The table lists change in volume per atom and distance to the site's neighbours for 13 point defects in crystals that contain silicon, calculated with r2SCAN in the unnamed plane-wave code.

<table>
<tr><th>crystal</th><th>crystal structure</th><th>defect</th><th>change in volume (%)</th><th>mean distance to neighbours (Å)</th></tr>
<tr><td>Si3Sn</td><td>R3m</td><td>Sb-doped, cell of 32 atoms</td><td>1.645</td><td>2.6888</td></tr>
<tr><td>Si2Ge3Sn</td><td>Cm</td><td>8.33% P</td><td>-0.399</td><td>2.4531</td></tr>
<tr><td>SiC</td><td>P6_3mc</td><td>25% N</td><td>-1.610</td><td>1.8683</td></tr>
<tr><td>BaSi2</td><td>CdI2 type</td><td>5.56% Na</td><td>-0.471</td><td>3.2534</td></tr>
<tr><td>Hf3Si2</td><td>P4/mbm</td><td>Sn-doped, cell of 30 atoms</td><td>1.878</td><td>2.8373</td></tr>
<tr><td>TiPt3Si4</td><td>Pm</td><td>Zn-doped, cell of 32 atoms</td><td>0.345</td><td>2.6658</td></tr>
<tr><td>SiGe4Sn3</td><td>P-43m</td><td>Ga-doped, cell of 32 atoms</td><td>-1.456</td><td>2.4709</td></tr>
<tr><td>WSi2</td><td>P6_222</td><td>V-doped, cell of 27 atoms</td><td>-0.690</td><td>2.5776</td></tr>
<tr><td>CoSi</td><td>CsCl type</td><td>Cu-doped, cell of 32 atoms</td><td>0.646</td><td>2.4245</td></tr>
<tr><td>VCoSi</td><td>half-Heusler</td><td>12.5% Pd</td><td>2.606</td><td>2.4475</td></tr>
<tr><td>TiSiC2</td><td>R3m</td><td>As-doped, cell of 48 atoms</td><td>2.489</td><td>2.3967</td></tr>
<tr><td>Si</td><td>diamond</td><td>Al-doped, cell of 54 atoms</td><td>0.503</td><td>2.4192</td></tr>
<tr><td>SiGe</td><td>zinc blende</td><td>V-doped, cell of 54 atoms</td><td>0.552</td><td>2.4509</td></tr>
</table>

The change in volume per atom is largest for VCoSi with 12.5% Pd (2.606 %) and smallest for SiC with 25% N (-1.610 %). Sorting the entries by change in volume per atom does not bring the distance to the site's neighbours into any clear order.